## Overview of density and mean nearest-neighbour distance for crystals that contain titanium

For 8 crystals that contain titanium we calculated the density and mean nearest-neighbour distance with rVV10 in the unnamed code, and the results are in the table below. The mean atomic mass column is taken from the formula rather than from the calculations.

| crystal | mean atomic mass (u) | density (g/cm³) | mean nearest-neighbour distance (Å) |
|---|---|---|---|
| Ti3Te4 (R-3m) | 93.43 | 5.85 | 2.751 |
| Ti4Te5S3 (Cm) | 77.14 | 5.07 | 2.580 |
| TiMoTe2S2 (P3m1) | 77.19 | 5.57 | 2.566 |
| Ti2Sn2SeS7 (P3m1) | 53.05 | 3.98 | 2.549 |
| TiMoTeSeS2 (P3m1) | 69.08 | 5.30 | 2.530 |
| TiMoSe2S2 (P3m1) | 60.98 | 4.94 | 2.490 |
| TiVS4 (P-3m1) | 37.84 | 3.36 | 2.414 |
| Ti4ZnPbN2 (P-6m2) | 61.51 | 7.04 | 2.319 |

The mean nearest-neighbour distance ranges from 2.319 Å for Ti4ZnPbN2 up to 2.751 Å for Ti3Te4. There is a rough trend that the mean atomic mass is higher where the mean nearest-neighbour distance is larger. The trend breaks for Ti2Sn2SeS7 and Ti4ZnPbN2. Ti2Sn2SeS7 has a mean nearest-neighbour distance of 2.549 Å and Ti4ZnPbN2 one of 2.319 Å, yet the mean atomic mass is 53.05 u for Ti2Sn2SeS7 and 61.51 u for Ti4ZnPbN2, so lower for Ti2Sn2SeS7. For TiMoTe2S2 and Ti2Sn2SeS7 the mean nearest-neighbour distance is nearly the same (2.566 Å vs. 2.549 Å), but the mean atomic mass differs noticeably (77.19 u vs. 53.05 u).